Crystals of space group F-43m: volume per atom, density and formation energy

The table lists the volume per atom, density and formation energy of 8 crystals of space group F-43m, as calculated with r2SCAN in VASP 6.6.1. These results do not indicate whether every crystal listed can be made, and some of the crystals exist only on paper.

```
crystal	volume per atom (Å³)	density (g/cm³)	formation energy (eV/atom)
Ag8S	20.303	8.13	0.2486
In2AuBi	25.409	10.38	0.0879
ZrHfV4	16.282	8.05	0.0666
ZrVMnOs	14.754	10.90	-0.1855
Li2AgBi	19.487	7.05	-0.4080
Sc2InPd	19.368	6.67	-0.4916
LiMgPdSn	16.822	6.33	-0.6100
NaLaHfPbO6	14.118	7.57	-2.5748
```

As a rule, crystals whose formation energy is higher also have a higher density. One departure is seen for Ag8S, whose formation energy of 0.2486 eV/atom is higher than the −0.1855 eV/atom of ZrVMnOs, while its density of 8.13 g/cm³ is lower than the 10.90 g/cm³ of ZrVMnOs. The highest density in the table is found for ZrVMnOs (10.90 g/cm³), the lowest for LiMgPdSn (6.33 g/cm³).